**Calculated density of states near the Fermi level and volume per atom for crystals of space group R-3m**

Each of the 8 crystals of space group R-3m in the table was calculated with PBEsol in VASP, and the table gives the resulting density of states near the Fermi level and volume per atom.

```
crystal   DOS within 0.2 eV of the Fermi level (states/eV per atom)  volume per atom (Å³)
Hf3W2N5                                                         0.4                 10.74
Co2NiRh                                                         1.3                 11.44
Zr2Hf3C5                                                        0.1                 12.42
TiPbN2                                                          0.2                 12.77
MnW                                                             1.3                 13.61
AgInTe2                                                         0.5                 26.05
Lu2BiSb                                                         0.2                 27.85
GaTlTe2                                                         0.4                 28.03
```

In this table, density of states near the Fermi level and volume per atom show no clear relation to each other.